Calculated maximum shift of a host atom, outward shift of the neighbours and defect formation energy for point defects in crystals that contain tin

This file covers 16 point defects in crystals that contain tin. Their maximum shift of a host atom, outward shift of the neighbours and defect formation energy are results of calculations with PET-OMat-S in UPET, not measured values.

\begin{tabular}{lrrrrr}
\hline
crystal & crystal structure & defect & max. shift of a host atom (Å) & mean outward shift of neighbours (Å) & defect formation energy (eV) \\
\hline
InPdSn & P3m1 & Sn vacancy, cell of 26 atoms & 0.858 & -0.325 & 0.56 \\
Si2Ge3Sn & P3m1 & Si-on-Ge antisite (site 4 of 6), cell of 48 atoms & 0.055 & -0.042 & 0.08 \\
SiGe3Sn2 & P3m1 & Si-on-Sn antisite (site 1 of 4), cell of 36 atoms & 0.217 & -0.191 & -0.05 \\
Zr2Sn2SeS7 & Cm & S vacancy (site 3 of 5), cell of 23 atoms & 0.630 & 0.129 & 0.97 \\
Si3Sn & Pmma & Sn vacancy, cell of 31 atoms & 0.519 & -0.381 & 0.99 \\
Ag2AuSn & P4/mmm & Au vacancy, cell of 31 atoms & 0.070 & -0.026 & 0.38 \\
Si2Sn3 & Cm & Sn vacancy (site 1 of 6), cell of 29 atoms & 2.583 & -0.684 & 2.36 \\
Cu3Sn & P6\_3/mmc & Cu vacancy, cell of 23 atoms & 0.100 & -0.022 & 0.28 \\
SiSn3O8 & Cmmm & Sn vacancy (site 1 of 2), cell of 23 atoms & 0.160 & 0.075 & 9.91 \\
Ge2Sn & P3m1 & Ge-on-Sn antisite (site 2 of 2), cell of 24 atoms & 0.134 & -0.121 & 0.12 \\
Si4Ge3Sn & Pm & Ge vacancy (site 1 of 3), +0.75\% biaxial strain in the (100) plane, cell of 31 atoms & 2.154 & -0.489 & 1.68 \\
Ca3Zr3Sn2C2 & P-4m2 & Sn-on-Zr antisite (site 2 of 2), cell of 30 atoms & 0.094 & 0.020 & 1.84 \\
CdSnPbTe3 & P3m1 & Sn-on-Te antisite (next to 3 Pb and 3 Sn), cell of 24 atoms & 0.106 & -0.096 & 1.59 \\
ZrSn2S6 & – & Sn vacancy, sheet, cell of 26 atoms & 2.129 & -0.359 & 2.94 \\
Si7Sn & Pm & Si vacancy (site 5 of 14), cell of 31 atoms & 2.203 & -0.445 & 1.82 \\
MgCuSn & half-Heusler & Sn vacancy, cell of 23 atoms & 0.104 & 0.104 & 2.13 \\
\hline
\end{tabular}

- The outward shift of the neighbours ranges from −0.684 Å for the Sn vacancy in Si2Sn3 to 0.129 Å for the S vacancy in Zr2Sn2SeS7.
- Crystals with a larger maximum shift of a host atom tend to have a smaller outward shift of the neighbours, although the relation is not strict.
- The tendency does not hold for the S vacancy in Zr2Sn2SeS7 and the Si-on-Ge antisite in Si2Ge3Sn. Although the maximum shift of a host atom of the S vacancy in Zr2Sn2SeS7 is larger (0.630 Å compared with 0.055 Å), its outward shift of the neighbours, 0.129 Å, is larger than that of the Si-on-Ge antisite in Si2Ge3Sn, −0.042 Å.
- The 7 crystals that contain silicon have a mean outward shift of the neighbours of −0.308 Å, compared with −0.077 Å for the others.

The energies listed refer to neutral defects, for which atoms are exchanged with the pure elements.